Table contents: defect formation energy and maximum shift of a host atom of 18 tin interstitials, from PET-OMat-S calculations performed with UPET.

| crystal | crystal structure | defect | defect formation energy (eV) | max. shift of a host atom (Å) |
|---|---|---|---|---|
| PtSnSeS3 | Ima2 | Sn interstitial, cell of 25 atoms | 0.4 | 0.093 |
| Sn4Se3S5 | Cm | Sn interstitial, cell of 25 atoms | 0.0 | 0.300 |
| SiGe2Sn3N8 | Pm | Sn interstitial, cell of 29 atoms | 2.2 | 0.508 |
| BaSnO3 | cubic perovskite | Sn interstitial, cell of 36 atoms | 7.9 | 1.143 |
| HgSnPN | P3m1 | Sn interstitial, cell of 37 atoms | −0.5 | 1.474 |
| PdSnS | Pca2_1 | Sn interstitial, cell of 25 atoms | 3.1 | 1.508 |
| SiGe3Sn2 | P3m1 | Sn interstitial, cell of 25 atoms | 2.3 | 1.569 |
| Si4SnC5 | I-4m2 | Sn interstitial, cell of 51 atoms | 10.1 | 1.628 |
| K5SnAs3 | P2_1/c | Sn interstitial, cell of 37 atoms | 1.2 | 1.754 |
| Ca6GeSnO2 | Fm-3m | Sn interstitial, cell of 31 atoms | 2.2 | 1.802 |
| SiGe4Sn3 | P3m1 | Sn interstitial, cell of 33 atoms | 1.0 | 2.001 |
| Si3Sn | R-3m | Sn interstitial, cell of 33 atoms | 3.0 | 2.374 |
| Si3Ge4Sn | I-42m | Sn interstitial, cell of 33 atoms | 3.4 | 2.399 |
| SiSn | Cm | Sn interstitial, cell of 25 atoms | 1.6 | 2.518 |
| Si4GeSn3 | P-43m | Sn interstitial, cell of 33 atoms | 2.5 | 2.594 |
| Sc2Au2GeSn | P-4m2 | Sn interstitial, cell of 25 atoms | 1.9 | 2.693 |
| Si3GeSnC3 | P3m1 | Sn interstitial, cell of 33 atoms | 4.1 | 3.400 |
| AgSn2 | fluorite | Sn interstitial, cell of 25 atoms | 0.7 | 3.498 |

The defect formation energy of the Sn interstitial in Si4SnC5, 10.1 eV, is the maximum of the set. The minimum, −0.5 eV, belongs to the Sn interstitial in HgSnPN. No correlation between maximum shift of a host atom and defect formation energy can be identified from these values.